# Volume per atom, product of resistivity and mean free path and density for crystals of space group Amm2 that contain nitrogen

I computed volume per atom, product of resistivity and mean free path and density for 14 crystals of space group Amm2 that contain nitrogen with PBEsol, using the unnamed plane-wave code. The results are in the table.

```
crystal	volume per atom (Å³)	resistivity × mean free path (×10⁻¹⁶ Ω m²)	density (g/cm³)
Ta2MoCN2	11.2	21.8	12.331
Ta2VCN2	10.9	20.5	11.502
Ta3CN2	11.5	19.6	14.081
ZrTi2VN2	12.5	15.1	5.900
TiTaNbN3	10.3	15.0	9.789
ZrHf2TiN2	14.5	14.8	10.014
Ti3SiN2	13.3	14.6	4.151
ZrHfTi2N2	13.7	14.4	7.950
ZrTi3N2	13.0	13.8	5.616
TaW2CN2	10.3	13.1	15.743
ZrTi2WN2	12.8	13.0	8.616
ZrVW2N2	12.5	13.0	11.887
NbW2CN2	10.4	12.8	13.379
VW2CN2	9.6	11.9	13.195
```

In this table the product of resistivity and mean free path does not follow the density in any clear way. The product of resistivity and mean free path is largest for Ta2MoCN2, with 21.8 ×10⁻¹⁶ Ω m², and smallest for VW2CN2, with 11.9 ×10⁻¹⁶ Ω m².